# Computed minimum direct gap and ionisation energy of sheets that contain selenium

The table lists the minimum direct gap and ionisation energy of 9 sheets that contain selenium, calculated with HSE06@PBE in GPAW. The crystal structures were relaxed beforehand with rev-vdW-DF2.

| crystal | form | minimum direct gap (eV) | ionisation energy (eV) |
|---|---|---|---|
| PtSnP2Se6 | 2 layers | 1.393 | 5.78 |
| ZrSeS | 2 layers | 2.328 | 6.30 |
| WSe2 | turned 180°, Se over Se | 2.289 | 5.31 |
| PbSeO3 | single layer | 5.011 | 6.82 |
| Sb4Te3Se3 | single layer | 1.254 | 5.35 |
| ZrSe2 | 2 layers | 2.127 | 5.98 |
| PdSeO3 | single layer | 2.834 | 6.33 |
| PbSe | 3 layers | 1.438 | 4.77 |
| Ge2Sb2Se5 | single layer | 0.954 | 5.42 |

Of all entries, the highest ionisation energy belongs to PbSeO3 (6.82 eV) and the lowest ionisation energy to PbSe (4.77 eV). The ionisation energy and the minimum direct gap tend to rise together in this table. One departure from the trend concerns PtSnP2Se6 and WSe2. The ionisation energy is 5.78 eV for PtSnP2Se6 and 5.31 eV for WSe2, while the minimum direct gap is 1.393 eV and 2.289 eV respectively, so the minimum direct gap of PtSnP2Se6 is smaller.